Crystals that contain chlorine: bulk modulus and effective hole mass

For 16 crystals that contain chlorine, the bulk modulus and effective hole mass were computed at the PBEsol level in VASP and are listed here.

| crystal | bulk modulus (GPa) | hole mass (mₑ) |
|---|---|---|
| K2BrClO6 (R3m) | 18.26 | 2.099 |
| CsSrBr2Cl (Pm) | 17.18 | 1.791 |
| KICl2 (R-3m) | 11.28 | 1.267 |
| Na2HCl (P4/mmm) | 24.66 | 1.242 |
| Cs3As2Cl9 (P-3m1) | 13.67 | 1.180 |
| Cs4BrCl3 (Im-3m) | 17.82 | 1.082 |
| Li4Br3Cl (Pm-3m) | 30.16 | 1.075 |
| Rb4Br3Cl (Im-3m) | 17.80 | 1.065 |
| K2ICl (P4/mmm) | 14.06 | 1.048 |
| SrCl2 (fluorite) | 38.21 | 1.006 |
| YClO (P4/nmm) | 86.85 | 0.930 |
| Sr2PCl (R-3m) | 33.81 | 0.701 |
| CdSn2Cl6 (P-31m) | 38.58 | 0.684 |
| Mg6P3BrCl2 (R32) | 49.21 | 0.611 |
| Cu2BrCl (Pmc2_1) | 58.01 | 0.598 |
| Cd4P6ICl (C2) | 49.81 | 0.507 |

Crystals with a larger effective hole mass mostly had a lower bulk modulus, though not in every case. Comparing Na2HCl with K2ICl gave an exception. Na2HCl had a larger effective hole mass, 1.242 mₑ against 1.048 mₑ, and still a bulk modulus that was higher, 24.66 GPa against 14.06 GPa. The trend also failed for K2BrClO6 and Cs3As2Cl9. Although K2BrClO6 had a larger effective hole mass than Cs3As2Cl9 (2.099 mₑ vs. 1.180 mₑ), the bulk modulus of K2BrClO6 (18.26 GPa) was higher than that of Cs3As2Cl9 (13.67 GPa). The bulk modulus was highest for YClO (86.85 GPa) and lowest for KICl2 (11.28 GPa). Averaged over the 3 crystals that contain potassium, the bulk modulus was 14.53 GPa. For the remaining crystals the mean was 36.60 GPa.